The table below lists the density, Young's modulus, elastic constant C11 and elastic constant C44 of 14 crystals of three elements, as calculated with PET-OMat-S in UPET.

```
crystal            density (g/cm³)  Young's modulus (GPa)  C11 (GPa)  C44 (GPa)
Hf4CN2 (I-4m2)              13.185                    330        416     119.51
Zr2Nb3N5 (I4/mmm)            7.667                    270        396      60.14
Al4Ni3Pt (R3)                7.645                    207        261      86.59
Lu3TlC (Pm-3m)              11.278                    177        202      70.40
Zr2FePd3 (R-3m)              9.143                    152        225      46.25
DyFePt4 (P-6m2)             15.486                    145        234      39.66
CrFeN2 (P-4m2)               5.686                    124        270      54.87
CrTeO6 (P4mm)                4.282                    115        249       5.58
Al4AgPd (P4/mmm)             4.822                     98        162      50.35
Ca3SiN (Pm-3m)               2.428                     96        110      38.58
Fe5NiTe6 (P-3m1)             8.360                     80         83      31.90
Sc2BiP (R-3m)                6.062                     64        101      37.21
MgSnTe2 (R-3m)               5.526                     59         71      28.70
LaGdCo4 (F-43m)              9.370                     23        105       8.18
```

On the whole, the crystals with the higher elastic constant C44 are also those with the higher Young's modulus. Compare Sc2BiP with CrTeO6. The elastic constant C44 is higher for Sc2BiP (37.21 GPa, against 5.58 GPa), while the Young's modulus of Sc2BiP is lower (64 GPa, against 115 GPa).